Below you'll find 20 crystals of space group R-3m with their mean nearest-neighbour distance and formation energy. These are calculated values. The method was r2SCAN, run in VASP 6.6.1.

```
crystal     mean nearest-neighbour distance (Å)  formation energy (eV/atom)
Ti3V2N5                                    2.09                       -1.66
CsYSe2                                     3.07                       -2.04
NiAu                                       2.67                        0.20
K4ZnP2                                     2.83                       -0.52
Al6O                                       2.12                       -0.52
K2CdSe2O6                                  1.96                       -1.44
ScAlGeO                                    2.12                       -1.65
NaAsF4                                     2.15                       -2.32
B6Sb                                       1.82                        0.01
CuAsF4                                     2.09                       -1.58
CoPdSi4                                    2.32                       -0.29
TaNbAs2                                    2.62                       -0.19
CaAs2C                                     2.08                        0.10
TaRu                                       2.71                       -0.03
BaSr4                                      4.31                        0.01
MgCdSe2                                    2.77                       -1.04
Mg2Al3GaO8                                 1.93                       -3.09
TiMoN2                                     2.12                       -1.12
CaCN2                                      1.54                       -1.08
BaPt4O8                                    2.10                       -0.86
```

Sorting by formation energy doesn't bring the mean nearest-neighbour distance into any clear order. BaSr4 comes out with the largest mean nearest-neighbour distance, 4.31 Å. At the other end is CaCN2, with 1.54 Å.